Calculated shear modulus, elastic constant C11 and transverse speed of sound of crystals that contain lead

The following table holds the shear modulus, elastic constant C11 and transverse speed of sound of 10 crystals that contain lead. The values come from calculations in SevenNet with SevenNet-l3i5+D3(BJ).

| crystal | structure | shear modulus (GPa) | C11 (GPa) | transverse speed of sound (km/s) |
|---|---|---|---|---|
| Si5PbN8 | R-3m | 164 | 508.54 | 5.33 |
| HfTiPb2O6 | Fm-3m | 77 | 310.23 | 2.88 |
| TiSnPb2O6 | P4/mmm | 85 | 280.30 | 3.14 |
| TiZn2PbO6 | R3 | 57 | 266.71 | 2.85 |
| HfTiPb2O6 | P4mm | 53 | 254.65 | 2.43 |
| Ba2SnPbO6 | Fm-3m | 76 | 245.83 | 3.19 |
| Ba2TiPbO6 | Fm-3m | 79 | 245.24 | 3.33 |
| NbRhPb | half-Heusler | 9 | 178.86 | 0.91 |
| LiPbBO4 | I-4 | 30 | 120.13 | 2.28 |
| ZnPbP2 | I-42d | 22 | 71.99 | 1.96 |

The elastic constant C11 ranges from 71.99 GPa for ZnPbP2 to 508.54 GPa for Si5PbN8. Crystals with a higher elastic constant C11 tend to have a higher shear modulus. The tendency does not hold for TiZn2PbO6 compared with Ba2TiPbO6. Although the elastic constant C11 of TiZn2PbO6 is higher, at 266.71 GPa against 245.24 GPa, its shear modulus of 57 GPa is lower than the 79 GPa of Ba2TiPbO6.